## Maximum zone-centre phonon frequency without LO shift, minimum optical phonon frequency and density of crystals that contain mercury

PET-OMAD-S calculations in UPET 0.3.1 supplied the maximum zone-centre phonon frequency without LO shift, minimum optical phonon frequency and density of the 13 crystals that contain mercury in the following table. The column of mean atomic mass derives from the formula alone, not from the calculations.

| crystal | structure | max. phonon at Γ, no LO shift (cm⁻¹) | min. optical phonon at Γ (cm⁻¹) | density (g/cm³) | mean atomic mass (u) |
|---|---|---|---|---|---|
| Ag3Hg | Cu3Au type | 153.8 | 95.2 | 12.434 | 131.1 |
| Hg6Sn2TeSe7 | Pm | 167.3 | 22.2 | 9.105 | 132.6 |
| Cu3Hg3P4 | P-43m | 267.0 | -84.7 | 8.081 | 91.6 |
| GaHgSbTe | R3m | 203.5 | 24.2 | 6.884 | 129.9 |
| MgZn2HgO4 | P3m1 | 588.6 | 25.9 | 6.702 | 52.5 |
| BaSrHgSb2 | P3m1 | 131.8 | 56.0 | 6.477 | 133.8 |
| CuAgHgPbS4 | I-4 | 283.9 | 36.0 | 6.362 | 88.4 |
| KHgAs | P6_3/mmc | 167.4 | 31.0 | 5.926 | 104.9 |
| Cu2HgBr4 | I-42m | 172.0 | 31.9 | 5.787 | 92.5 |
| Mg2BeHg2Te5 | R3m | 460.0 | 14.6 | 5.766 | 109.7 |
| Cu2HgGeS4 | I-42m | 363.5 | 42.1 | 5.646 | 66.1 |
| KHgS | C2/m | 211.0 | 42.1 | 5.489 | 90.6 |
| Mg2HgC3N6 | C2/m | 2057.6 | 76.8 | 4.353 | 30.8 |

Of the crystals in the table, Mg2HgC3N6 has the highest maximum zone-centre phonon frequency without LO shift, at 2057.6 cm⁻¹, and BaSrHgSb2 the lowest, at 131.8 cm⁻¹. On the whole, the maximum zone-centre phonon frequency without LO shift is lower where the mean atomic mass is higher. A departure from this is found for Mg2BeHg2Te5 and KHgS. Although the mean atomic mass of Mg2BeHg2Te5 is higher (109.7 u versus 90.6 u), its maximum zone-centre phonon frequency without LO shift is higher (460.0 cm⁻¹ versus 211.0 cm⁻¹). For the 3 crystals that contain magnesium, the mean maximum zone-centre phonon frequency without LO shift comes to 1035.4 cm⁻¹. The remaining crystals average 212.1 cm⁻¹. In the phonon table, imaginary frequencies are recorded as negative values. Where such a value occurs, the structure is not stable in the form given.